Table of elastic constant C12 and formation energy for crystals that contain gallium

Using the unnamed code with r2SCAN, I obtained elastic constant C12 and formation energy for 11 crystals that contain gallium. These are listed in the table.

| crystal | structure | C12 (GPa) | formation energy (eV/atom) |
|---|---|---|---|
| Ga2CS | P6_3/mmc | 110.77 | 0.23 |
| GaCoCuRu | P4mm | 179.15 | 0.06 |
| GaInSb2 | P-4m2 | 19.27 | -0.22 |
| GaBP2 | R3m | 50.69 | -0.23 |
| GaIn3Sb4 | P-43m | 31.38 | -0.23 |
| GaRu | CsCl type | 172.19 | -0.33 |
| GaAgTe2 | I-42d | 37.90 | -0.34 |
| Lu2Ga8Cu | P4/mmm | 49.75 | -0.38 |
| GaIn2As3 | P3m1 | 38.22 | -0.39 |
| LaGa3 | Cu3Au type | 39.44 | -0.47 |
| LuGaO3 | P6_3cm | 121.10 | -3.00 |

The elastic constant C12 and the formation energy do not appear to be related in any clear way here. Of all the crystals, GaCoCuRu has the highest elastic constant C12, at 179.15 GPa, and GaInSb2 has the lowest, at 19.27 GPa.